Listing of density, formation energy and mean nearest-neighbour distance for crystals of 5 elements

Below are 9 crystals of 5 elements with their density, formation energy and mean nearest-neighbour distance, each calculated in VASP using PBE.

```
crystal	structure	density (g/cm³)	formation energy (eV/atom)	mean nearest-neighbour distance (Å)
AlGaIn2Sb2As2	Cm	5.01	-0.1934	2.604
Na2BiSbSeS3	Pmm2	4.74	-0.6533	2.792
BaSrInBiSe6	F-43m	5.33	-0.7062	2.907
Ba4Zn2Bi2AsP	Cm	5.83	-0.8218	2.936
Zr3HfNb2C3N3	P31m	8.29	-1.1207	2.251
TaNbSbAsO10	Amm2	4.62	-1.8922	1.836
KNa3Ta2Nb2O12	P-4m2	5.54	-2.5924	2.136
ZrHfTaNbO8	Cmm2	7.43	-2.9743	2.050
LiScZrHfO6	I-4	5.52	-3.0605	2.140
```

As a rule, where the formation energy is higher, the mean nearest-neighbour distance is larger too. Compare AlGaIn2Sb2As2 with Ba4Zn2Bi2AsP: the formation energy of AlGaIn2Sb2As2 is higher at -0.1934 eV/atom (against -0.8218 eV/atom), but its mean nearest-neighbour distance of 2.604 Å is smaller than the 2.936 Å of Ba4Zn2Bi2AsP. TaNbSbAsO10 and LiScZrHfO6 likewise go against the tendency. The formation energy of TaNbSbAsO10 is higher (-1.8922 eV/atom against -3.0605 eV/atom), while its mean nearest-neighbour distance is smaller (1.836 Å against 2.140 Å for LiScZrHfO6).